**Calculated change in volume per atom and distance to the site's neighbours for point defects in crystals that contain antimony**

For 13 point defects in crystals that contain antimony we have calculated the change in volume per atom and distance to the site's neighbours with PBEsol, and the runs were done in GPAW. The results are tabulated below.

```
crystal      crystal structure                                          defect  change in volume (%)  mean distance to neighbours (Å)
Ga3SbAs2                    Cm                                        16.7% Be                  -5.0                           2.3271
Al2Ga3SbAs4                R3m                      Si-doped, cell of 30 atoms                   0.0                           2.4316
Ga3Sb2As                  Imm2                      Zn-doped, cell of 30 atoms                  -0.7                           2.5337
Ga6SbAs5                  P3m1                      In-doped, cell of 36 atoms                   1.1                           2.6110
In3SbAs2                    Cm                      Cd-doped, cell of 24 atoms                  -0.5                           2.6484
SnSbPS6                     R3                      Cd-doped, cell of 36 atoms                  -0.6                           2.6865
Al3Ga2SbAs4                R3m                      Sn-doped, cell of 30 atoms                   2.2                           2.7174
Al4Sb3P                     Cm                                        16.7% Te                   0.2                           2.7310
InAlSb2                    R3m  25% Cd, −1% biaxial strain in the (0001) plane                   1.3                           2.7390
AlGaSbAs                   R3m                      Te-doped, cell of 28 atoms                   2.4                           2.7545
AlGa3Sb2As2              P-4m2                      Pb-doped, cell of 32 atoms                   2.4                           2.8711
InSb                     I-4m2   25% Sn, +1% biaxial strain in the (001) plane                   2.5                           2.8866
GaIn2Sb2As                P3m1                                          25% Pb                   3.2                           2.9439
```

Distance to the site's neighbours runs from 2.3271 Å for Ga3SbAs2 with 16.7% Be up to 2.9439 Å for GaIn2Sb2As with 25% Pb. There is a general tendency in the table for a larger distance to the site's neighbours to go with a larger change in volume per atom, although it does not hold for every pair.

It does not hold for Cd-doped SnSbPS6 against Si-doped Al2Ga3SbAs4: distance to the site's neighbours 2.6865 Å against 2.4316 Å, but change in volume per atom -0.6 % against 0.0 %, so the change in volume per atom of Cd-doped SnSbPS6 is smaller. Taking only the 4 crystals that contain indium gives a mean distance to the site's neighbours of 2.8045 Å. The rest of the table gives 2.6293 Å.